I ran RPBE calculations in Quantum ESPRESSO 7.5 for 7 crystals of space group I4/mmm, and the table gives the resulting density and lattice parameter a. I took the mean atomic mass directly from the formula, as it did not come out of the calculations.

| crystal | density (g/cm³) | mean atomic mass (u) | a (Å) |
|---|---|---|---|
| WSi2 | 9.656 | 80.0 | 3.2359 |
| ZrCo2Si2 | 6.409 | 53.1 | 3.7609 |
| La2TeO2 | 6.254 | 87.5 | 4.1691 |
| MoSi2 | 6.163 | 50.7 | 3.2239 |
| Y2TeO2 | 5.618 | 67.5 | 3.9679 |
| Al2SeO2 | 4.239 | 33.0 | 3.4715 |
| BaAl4 | 3.393 | 49.1 | 4.5984 |

Of all the crystals in the table, WSi2 came out with the highest density, 9.656 g/cm³, while BaAl4 came out with the lowest density, 3.393 g/cm³. Crystals with a higher density mostly had a higher mean atomic mass as well. WSi2 and La2TeO2 did not fit this. The density of WSi2 was higher (9.656 g/cm³ against 6.254 g/cm³), but its mean atomic mass was lower, 80.0 u against 87.5 u. Although the atoms of La2TeO2 were heavier on average, its density was lower than that of WSi2. The volume per atom explained this: 23.228 Å³ for La2TeO2 compared with 13.757 Å³ for WSi2. Since density is mass over that volume, the extra room outweighed the heavier atoms. The densities here were likely slightly low, since RPBE usually gives volumes a little larger than measured.